**Ionisation energy and minimum direct gap of films that contain nitrogen**

The table below lists the ionisation energy and minimum direct gap of 7 films that contain nitrogen, as calculated with TASK in VASP. The structures used here are those obtained from a previous relaxation with HSE06.

| crystal | crystal structure | film | ionisation energy (eV) | minimum direct gap (eV) |
|---|---|---|---|---|
| TaNO(100) | P2_1/c | 14.7 Å | 6.88 | 2.475 |
| SiN2(001) | Pa-3 | 8.9 Å | 5.87 | 4.837 |
| InAlN2(010) | Pna2_1 | 10.0 Å | 5.50 | 2.429 |
| HC2N3(110) | Cmc2_1 | 11.6 Å | 6.67 | 4.112 |
| CdGeN2(010) | Pna2_1 | 13.7 Å | 5.64 | 2.044 |
| Ba3ZnN2O(110) | P4/mmm | 14.4 Å | 1.88 | 1.278 |
| Mg3N2(10-10) | P6_3/mmc | 12.0 Å | 2.79 | 1.407 |

The ionisation energy is highest for TaNO(100), at 6.88 eV, and lowest for Ba3ZnN2O(110), at 1.88 eV. The table shows a broad tendency for the minimum direct gap to follow the ionisation energy: where the ionisation energy is higher, the minimum direct gap is usually larger too. TaNO(100) departs from this trend. Its ionisation energy is higher than that of SiN2(001) (6.88 eV against 5.87 eV), yet its minimum direct gap is smaller (2.475 eV against 4.837 eV).